The table lists the density, mean nearest-neighbour distance and minimum direct gap of 11 crystals that contain indium, calculated with HSE06 in VASP.

| crystal | structure | density (g/cm³) | mean nearest-neighbour distance (Å) | minimum direct gap (eV) |
|---|---|---|---|---|
| AlGaIn2N4 | Cmmm | 7.186 | 2.0809 | 1.85 |
| InAgO2 | R-3m | 7.115 | 2.1086 | 2.54 |
| Sc2AlInN4 | P4mm | 5.421 | 2.1237 | 1.48 |
| In2CdO4 | spinel | 6.904 | 2.1891 | 2.61 |
| YSc2InN4 | P4mm | 5.801 | 2.2369 | 1.41 |
| Mg2InCuS4 | I-42m | 3.329 | 2.3998 | 2.49 |
| Ga2In3P5 | I-4m2 | 4.521 | 2.4661 | 1.76 |
| Ga3In2As5 | Imm2 | 5.406 | 2.4899 | 0.75 |
| Al4InSb4P | I-4 | 4.366 | 2.5504 | 2.06 |
| ZnInAgTe3 | Cm | 5.740 | 2.6966 | 1.00 |
| ScInS2 | R3m | 4.085 | 2.7222 | 2.22 |

The density ranges from 3.329 g/cm³ for Mg2InCuS4 to 7.186 g/cm³ for AlGaIn2N4. The density and the mean nearest-neighbour distance largely run in opposite directions: the larger the mean nearest-neighbour distance, the lower the density in most cases.

An exception to this tendency is ZnInAgTe3: its mean nearest-neighbour distance is larger than that of Mg2InCuS4 (2.6966 Å against 2.3998 Å), yet its density is higher (5.740 g/cm³ against 3.329 g/cm³). A similar mean nearest-neighbour distance does not imply a similar density, as seen for InAgO2 (2.1086 Å, 7.115 g/cm³) and Sc2AlInN4 (2.1237 Å, 5.421 g/cm³).